### Band gaps of crystals that contain oxygen

Calculations with HSE06@PBE, run in GPAW, supplied the band gaps of the 11 crystals that contain oxygen collected in the table below. The structures themselves were not optimized in this step but had already been relaxed with PBE. One column stands apart: the mean atomic mass is read off the formula, not obtained from the calculations.

<table>
<tr><th>crystal</th><th>structure</th><th>mean atomic mass (u)</th><th>band gap (eV)</th></tr>
<tr><td>CaZrO3</td><td>Pnma</td><td>35.86</td><td>5.939</td></tr>
<tr><td>SiO2</td><td>I4/mmm</td><td>20.03</td><td>7.059</td></tr>
<tr><td>BaCaYBiO6</td><td>F-43m</td><td>57.13</td><td>3.738</td></tr>
<tr><td>CsAu3O2</td><td>P-3m1</td><td>125.97</td><td>2.875</td></tr>
<tr><td>MgZn2CdO4</td><td>Amm2</td><td>41.43</td><td>2.225</td></tr>
<tr><td>NaIO4</td><td>I4_1/a</td><td>35.65</td><td>3.933</td></tr>
<tr><td>AlPO4</td><td>P6_3mc</td><td>20.33</td><td>7.098</td></tr>
<tr><td>SrHfAl2O6</td><td>P4/mmm</td><td>41.61</td><td>3.915</td></tr>
<tr><td>Ba2Ta2O7</td><td>Fd-3m</td><td>68.05</td><td>2.675</td></tr>
<tr><td>Ca4BiSbO</td><td>I4mm</td><td>72.44</td><td>1.756</td></tr>
<tr><td>HfPbO4</td><td>Cmmm</td><td>74.95</td><td>2.248</td></tr>
</table>

At one end of the range stands AlPO4, whose band gap of 7.098 eV is the largest here. At the other end is Ca4BiSbO, with 1.756 eV. There is a general trend linking the two properties. Crystals whose mean atomic mass is higher mostly have a band gap that is smaller. CsAu3O2 and MgZn2CdO4 go against the tendency: CsAu3O2 has the higher mean atomic mass of the two (125.97 u against 41.43 u), while its band gap is larger (2.875 eV against 2.225 eV).